### A look at the defect formation energy and maximum shift of a host atom of lithium interstitials

Using SevenNet 0.13.0 and SevenNet-l3i5, I worked out the defect formation energy and maximum shift of a host atom of 10 lithium interstitials. The results are gathered in the table.

\begin{tabular}{lrrrr}
\hline
crystal & crystal structure & defect & defect formation energy (eV) & max. shift of a host atom (Å) \\
\hline
Hf2SiGeO8 & I-4 & Li interstitial, cell of 25 atoms & 0.4 & 0.20 \\
LaTaO4 & C2/c & Li interstitial, cell of 25 atoms & 0.8 & 0.21 \\
Li & bcc & Li interstitial, cell of 55 atoms & 0.5 & 1.01 \\
Si3N4 & P6\_3/m & Li interstitial, cell of 29 atoms & -0.5 & 0.07 \\
LiNbO2 & P6\_3/mmc & Li interstitial, +1\% biaxial strain in the (0001) plane, cell of 33 atoms & 0.7 & 0.30 \\
Y2Ti2O7 & Fd-3m & Li interstitial, cell of 45 atoms & -0.3 & 0.22 \\
Ba2LaTaO6 & R-3 & Li interstitial, cell of 31 atoms & 1.1 & 0.58 \\
HfNbO4 & P-4m2 & Li interstitial, cell of 25 atoms & 0.4 & 0.17 \\
SiGe & Pmma & Li interstitial, cell of 33 atoms & -0.1 & 0.09 \\
SrH2 & Pnma & Li interstitial, cell of 25 atoms & 0.7 & 0.33 \\
\hline
\end{tabular}

The maximum shifts of a host atom range from 0.07 Å for the Li interstitial in Si3N4 up to 1.01 Å for the Li interstitial in Li. I see a general tendency for the maximum shift of a host atom to be larger when the defect formation energy is higher. It is a tendency, not a law.

The tendency does not hold for the Li interstitial in LaTaO4 compared with the Li interstitial in Li. Although the defect formation energy of the Li interstitial in LaTaO4 is higher (0.8 eV against 0.5 eV), its maximum shift of a host atom, 0.21 Å, is smaller than the 1.01 Å of the Li interstitial in Li. A second exception involves the Li interstitial in HfNbO4 and the Li interstitial in Y2Ti2O7: the Li interstitial in HfNbO4 has the higher defect formation energy (0.4 eV against -0.3 eV), yet its maximum shift of a host atom of 0.17 Å is smaller than the 0.22 Å of the Li interstitial in Y2Ti2O7. The 3 crystals that contain silicon have a mean maximum shift of a host atom of 0.12 Å, the others one of 0.40 Å.

I treat the defects as neutral and quote their energies for atoms exchanged with the pure elements.